Computed minimum optical phonon frequency and Young's modulus in crystals of space group Imm2

This table gives calculated values of the minimum optical phonon frequency and Young's modulus for 11 crystals of space group Imm2. The calculations used MACE-MPA-0 as implemented in MACE. The column for mean atomic mass is derived from the formula rather than from the calculations.

| crystal | min. optical phonon at Γ (cm⁻¹) | mean atomic mass (u) | Young's modulus (GPa) |
|---|---|---|---|
| YTiFe2Co2 | 114.83 | 61.05 | 105.65 |
| ZrHfVN3 | 107.27 | 60.45 | 317.98 |
| AlIn2AsN2 | 95.37 | 59.93 | 96.85 |
| ScTaV2Re2 | 85.37 | 116.70 | 165.00 |
| Al3Ga2AsP4 | 79.78 | 41.92 | 109.62 |
| Hf2Ti2NbN5 | 77.32 | 61.57 | 306.98 |
| AlGaInP3 | 76.80 | 50.74 | 102.61 |
| Al2Ga2InSb5 | 41.98 | 91.70 | 61.22 |
| Zn2CdTe3 | 41.72 | 104.33 | 44.97 |
| Al3In2Sb4As | 39.29 | 87.25 | 58.09 |
| Ge3Sn4Pb3 | 14.15 | 131.43 | 24.51 |

Crystals with a higher minimum optical phonon frequency tend to have a higher Young's modulus as well. The trend does not hold everywhere. Compared with Hf2Ti2NbN5, YTiFe2Co2 has a higher minimum optical phonon frequency (114.83 cm⁻¹ against 77.32 cm⁻¹), but its Young's modulus is lower (105.65 GPa against 306.98 GPa). The same holds for AlIn2AsN2 and Al3Ga2AsP4: although AlIn2AsN2 has a higher minimum optical phonon frequency, 95.37 cm⁻¹ compared with 79.78 cm⁻¹, its Young's modulus (96.85 GPa) is lower than that of Al3Ga2AsP4 (109.62 GPa). The highest minimum optical phonon frequency in the table belongs to YTiFe2Co2 (114.83 cm⁻¹), the lowest to Ge3Sn4Pb3 (14.15 cm⁻¹).